What follows is a table of 14 point defects in crystals that contain selenium with their change in volume per atom and distance to the site's neighbours, each value calculated with r2SCAN+D3(BJ) in VASP.

```
crystal     crystal structure                      defect  change in volume (%)  mean distance to neighbours (Å)
TiSn2Se6                P-3m1  As-doped, cell of 36 atoms                −0.163                            2.708
TiSe5                    Cmcm                      10% Bi                 2.419                            2.910
Ga4TeSe2S                P3m1  As-doped, cell of 32 atoms                −0.429                            2.423
GaSe                 P6_3/mmc  Si-doped, cell of 32 atoms                −0.640                            2.377
HfTiSe4                 P-3m1  Bi-doped, cell of 24 atoms                 1.319                            2.928
W4Te2Se3S3               P3m1  Sb-doped, cell of 36 atoms                −0.530                            2.777
Mg2Al2Se5               P-3m1  Zn-doped, cell of 36 atoms                −0.299                            2.446
Se                     P3_121   P-doped, cell of 27 atoms                −3.616                            2.277
BiSe                    P-3m1  Cl-doped, cell of 36 atoms                 0.533                            2.973
HfSe2               CdI2 type                    11.1% In                −0.173                            2.746
HfSeS                   P-3m1   I-doped, cell of 24 atoms                 3.097                            2.941
TaSe2                P6_3/mmc  Sb-doped, cell of 24 atoms                 3.310                            2.753
HgSe                   P3_221  Bi-doped, cell of 24 atoms                 2.221                            2.754
NbMoTeSe3                P3m1  Cl-doped, cell of 24 atoms                −0.666                            2.524
```

Of all the crystals in the table, Sb-doped TaSe2 has the largest change in volume per atom, at 3.310 %, while P-doped Se has the smallest, at −3.616 %. The distance to the site's neighbours and the change in volume per atom broadly go together here, so that a larger distance to the site's neighbours usually comes with a larger change in volume per atom. Cl-doped BiSe and Sb-doped TaSe2 go against the trend. With a distance to the site's neighbours of 2.973 Å, Cl-doped BiSe lies above Sb-doped TaSe2 at 2.753 Å, while its change in volume per atom is smaller, at 0.533 % against 3.310 %. With a distance to the site's neighbours of 2.746 Å, HfSe2 with 11.1% In is almost level with Sb-doped TaSe2 at 2.753 Å, but the change in volume per atom is −0.173 % for HfSe2 with 11.1% In and 3.310 % for Sb-doped TaSe2.